Here are calculated work function and surface energy for 10 films with (11-20) faces. The calculations were done with r2SCAN in the unnamed code.

| crystal | crystal structure | film | work function (eV) | surface energy (J/m²) |
|---|---|---|---|---|
| HfWN2(11-20) | P-6m2 | 4.4 Å | 4.1 | 2.8 |
| TiSe(11-20) | NiAs type | 6.7 Å | 4.0 | 0.9 |
| ZrNb3C4(11-20) | R-3m | 6.4 Å | 3.7 | 3.2 |
| MgSc2N(11-20) | P6_3/mmc | 8.0 Å | 3.3 | 1.4 |
| YTaC2(11-20) | R-3m | 9.7 Å | 3.0 | 2.4 |
| NbWCN(11-20) | P3m1 | 8.7 Å | 4.4 | 3.5 |
| Si9Pb(11-20) | R3m | 7.9 Å | 4.7 | 1.3 |
| YNbBe2Si2(11-20) | P-3m1 | 7.5 Å | 4.2 | 1.7 |
| NiBi(11-20) | NiAs type | 4.1 Å | 4.0 | 0.6 |
| Ta2AsP(11-20) | P-6m2 | 8.3 Å | 4.4 | 2.4 |

Work function ranges from 3.0 eV for YTaC2(11-20) up to 4.7 eV for Si9Pb(11-20). I see no clear relation between work function and surface energy in this table.